Calculated work function and density of states near the Fermi level of films that contain nickel

Using the unnamed code at the HISS level, we calculated the work function and density of states near the Fermi level of 6 films that contain nickel. The results are tabulated below. All structures were first relaxed with r2SCAN and then used unchanged in the calculations.

```
crystal,crystal structure,film,work function (eV),DOS within 0.2 eV of the Fermi level (states/eV per atom)
NiPdSn4(101),P4/mmm,14.6 Å,4.4,0.3
MgGa3Ni4(10-10),R-3m,5.9 Å,4.1,0.3
CaNiGe(100),P4/nmm,6.2 Å,3.2,0.4
Nb2Ni(101),I4/mcm,11.4 Å,4.1,0.8
NbAl5Ni2(100),I4/mmm,5.9 Å,4.6,0.2
AlGa8Ni6(10-11),R-3,11.1 Å,4.6,0.3
```

As a rule, though not in every case, the work function is smaller where the density of states near the Fermi level is higher. The tendency does not hold for Nb2Ni(101) and CaNiGe(100). The density of states near the Fermi level is 0.8 states/eV per atom for Nb2Ni(101) and 0.4 states/eV per atom for CaNiGe(100), while the work function is 4.1 eV and 3.2 eV respectively, so the work function of Nb2Ni(101) is larger.